Calculations with LDA in CP2K gave the volume per atom and density of the 14 crystals of space group C2/m that contain oxygen listed here. The column for mean atomic mass was derived from the chemical formula, not calculated.

\begin{tabular}{lrrr}
\hline
crystal & volume per atom (Å³) & mean atomic mass (u) & density (g/cm³) \\
\hline
Ga4GeO8 & 10.72 & 36.89 & 5.713 \\
V2Zn2O7 & 11.62 & 31.33 & 4.476 \\
GaIn3Cu4O8 & 12.77 & 49.77 & 6.474 \\
ScGaO3 & 10.70 & 32.54 & 5.051 \\
In2Ge2O7 & 12.62 & 44.26 & 5.824 \\
CdSn3O4 & 15.59 & 66.57 & 7.089 \\
Mn2As2O7 & 12.06 & 33.79 & 4.652 \\
Ge3PbO8 & 10.01 & 46.09 & 7.649 \\
MgTiO3 & 11.22 & 24.03 & 3.556 \\
Zn2Al2GaInO8 & 10.25 & 35.52 & 5.754 \\
CaMg2Hg3O6 & 14.08 & 65.54 & 7.728 \\
MgBi2O6 & 13.52 & 59.81 & 7.345 \\
Bi4AsIO4 & 19.36 & 110.17 & 9.448 \\
AlGaO3 & 9.85 & 28.94 & 4.881 \\
\hline
\end{tabular}

Bi4AsIO4 had the largest volume per atom in the table (19.36 Å³), and AlGaO3 had the smallest volume per atom (9.85 Å³). A larger volume per atom generally went together with a higher mean atomic mass.

One exception was V2Zn2O7: its volume per atom was larger than that of Ge3PbO8 (11.62 Å³ against 10.01 Å³), yet its mean atomic mass was lower (31.33 u against 46.09 u). Averaged over the 5 crystals that contain gallium, the volume per atom was 10.86 Å³. For the remaining crystals the mean was 13.34 Å³.